This table holds calculated minimum direct gap, ionisation energy and electron affinity for 7 sheets that contain selenium. The method was r2SCAN+rVV10, and the program was VASP. Before these calculations, the geometries were relaxed with rVV10.

| crystal | form | minimum direct gap (eV) | ionisation energy (eV) | electron affinity (eV) |
|---|---|---|---|---|
| PtGeSe2S2 | 2 layers | 1.295 | 6.00 | 4.940 |
| GaAsP2Se6 | single layer | 1.323 | 5.37 | 4.300 |
| GeSnSb4Se8 | 2 layers | 0.393 | 5.34 | 4.944 |
| WSe2 | 3 layers | 1.541 | 5.14 | 3.873 |
| PbAs2Te2Se2 | 2 layers | 0.613 | 5.12 | 4.527 |
| GeSe | 4 layers | 1.219 | 4.93 | 3.727 |
| HfIn2Se3 | single layer | 0.785 | 4.38 | 3.692 |

In most cases, where the electron affinity is larger, the ionisation energy is higher. Not all pairs follow the trend. GeSnSb4Se8 has a larger electron affinity than PtGeSe2S2 (4.944 eV vs. 4.940 eV). Its ionisation energy is lower, though: 5.34 eV vs. 6.00 eV. The ionisation energy is highest for PtGeSe2S2 and lowest for HfIn2Se3. The two values are 6.00 eV and 4.38 eV.